## Calculated elastic constant C11 and bulk modulus for crystals of space group Pm-3m

For 7 crystals of space group Pm-3m the table gives elastic constant C11 and bulk modulus. The numbers were calculated with LDA, run in CP2K 2026.2.

| crystal | C11 (GPa) | bulk modulus (GPa) |
|---|---|---|
| AlIn3N4 | 327 | 203.8 |
| CaB6 | 455 | 155.6 |
| Ca3AsI3 | 89 | 37.2 |
| Ca3AsBr3 | 101 | 41.7 |
| Sc3PbB | 211 | 89.2 |
| Ca3AsCl3 | 111 | 45.4 |
| Ca3SbCl3 | 96 | 39.1 |

The highest elastic constant C11 belongs to CaB6, at 455 GPa, and the lowest elastic constant C11 to Ca3AsI3, at 89 GPa. Crystals with a higher bulk modulus tend to have a higher elastic constant C11 as well, though not in every case.

AlIn3N4 breaks this: its bulk modulus is higher than that of CaB6, 203.8 GPa against 155.6 GPa, yet its elastic constant C11 is lower, 327 GPa against 455 GPa. Split the table: the 3 crystals that contain arsenic average 100 GPa in elastic constant C11, the remaining ones 272 GPa. Here only one element changes, down a group, and the elastic constant C11 falls every time: Ca3AsCl3 111 GPa, Ca3AsBr3 101 GPa, Ca3AsI3 89 GPa.